# Gap between filled and empty levels, distance to the site's neighbours and change in volume per atom for a set of zirconium-doped crystals

The table below lists the gap between filled and empty levels, distance to the site's neighbours and change in volume per atom of 10 zirconium-doped crystals, as calculated with r2SCAN+D3(BJ)-ATM in the unnamed plane-wave code.

<table>
<tr><th>crystal</th><th>crystal structure</th><th>defect</th><th>gap between filled and empty levels (eV)</th><th>mean distance to neighbours (Å)</th><th>change in volume (%)</th></tr>
<tr><td>Ga2O3</td><td>C2/m</td><td>Zr-doped, cell of 30 atoms</td><td>0.000</td><td>1.97</td><td>4.5</td></tr>
<tr><td>Na3VO4</td><td>I-42m</td><td>Zr-doped, cell of 32 atoms</td><td>0.000</td><td>1.96</td><td>3.5</td></tr>
<tr><td>Nb2O5</td><td>C2/c</td><td>Zr-doped, cell of 28 atoms</td><td>0.542</td><td>2.10</td><td>2.2</td></tr>
<tr><td>In5AgSe4S4</td><td>P-42m</td><td>Zr-doped, cell of 28 atoms</td><td>0.000</td><td>2.50</td><td>0.9</td></tr>
<tr><td>HfTi2Pt4Sb4</td><td>I-42m</td><td>Zr-doped, cell of 44 atoms</td><td>1.066</td><td>2.70</td><td>0.7</td></tr>
<tr><td>InAs</td><td>zinc blende</td><td>Zr-doped, cell of 54 atoms</td><td>0.000</td><td>2.62</td><td>0.5</td></tr>
<tr><td>SnSe2</td><td>CdI2 type</td><td>Zr-doped, cell of 27 atoms</td><td>0.770</td><td>2.72</td><td>0.3</td></tr>
<tr><td>Cu2ZnSnSe4</td><td>I-4</td><td>Zr-doped, cell of 40 atoms</td><td>0.381</td><td>2.55</td><td>0.0</td></tr>
<tr><td>YS2</td><td>C2/m</td><td>Zr-doped, cell of 24 atoms</td><td>0.019</td><td>2.69</td><td>-1.8</td></tr>
<tr><td>ThPtSn</td><td>half-Heusler</td><td>Zr-doped, cell of 24 atoms</td><td>0.874</td><td>2.78</td><td>-2.1</td></tr>
</table>

Taken as a whole, the data suggest that a larger gap between filled and empty levels is usually accompanied by a larger distance to the site's neighbours. One departure from this pattern concerns Zr-doped Nb2O5 and Zr-doped InAs. The gap between filled and empty levels of Zr-doped Nb2O5 is larger (0.542 eV against 0.000 eV), while its distance to the site's neighbours is smaller (2.10 Å against 2.62 Å). For the subset of 3 crystals that contain tin, the average gap between filled and empty levels amounts to 0.675 eV, whereas the other crystals give an average of 0.232 eV.